This table holds calculated ionisation energy, minimum direct gap and electron affinity for 9 films with (110) faces. The method was HSE06@PBE, run in GPAW. Before these calculations, each crystal structure had been relaxed with PBE.

| crystal | crystal structure | film | ionisation energy (eV) | minimum direct gap (eV) | electron affinity (eV) |
|---|---|---|---|---|---|
| LiI(110) | rock salt | 12.8 Å | 6.6 | 4.7 | 1.90 |
| K3GaP2(110) | C2/c | 7.3 Å | 4.0 | 1.9 | 2.18 |
| LiZnN(110) | – | 10 Å, Li at the surface | 4.7 | 1.5 | 3.17 |
| MgZnTe2(110) | Pmc2_1 | 7.8 Å | 6.0 | 2.9 | 3.19 |
| NaAlAsI(110) | Fmmm | 11.7 Å | 4.7 | 1.4 | 3.39 |
| HfSiO4(110) | I4_1/amd | 4.7 Å | 9.1 | 5.7 | 3.44 |
| BN(110) | zinc blende | 12.8 Å | 7.6 | 4.6 | 3.60 |
| CdTe(110) | – | 9 Å, Te at the surface | 5.7 | 2.0 | 3.71 |
| InAgS2(110) | I-42d | 4.2 Å | 6.9 | 3.0 | 3.89 |

Compare the minimum direct gap with the ionisation energy. In most cases the crystal whose minimum direct gap is larger also has the higher ionisation energy. K3GaP2(110) and NaAlAsI(110) break the pattern. With 1.9 eV against 1.4 eV, K3GaP2(110) has the larger minimum direct gap. Its ionisation energy of 4.0 eV is lower than the 4.7 eV of NaAlAsI(110). Of all the crystals here, HfSiO4(110) has the largest minimum direct gap: 5.7 eV. At the other end sits NaAlAsI(110), with 1.4 eV.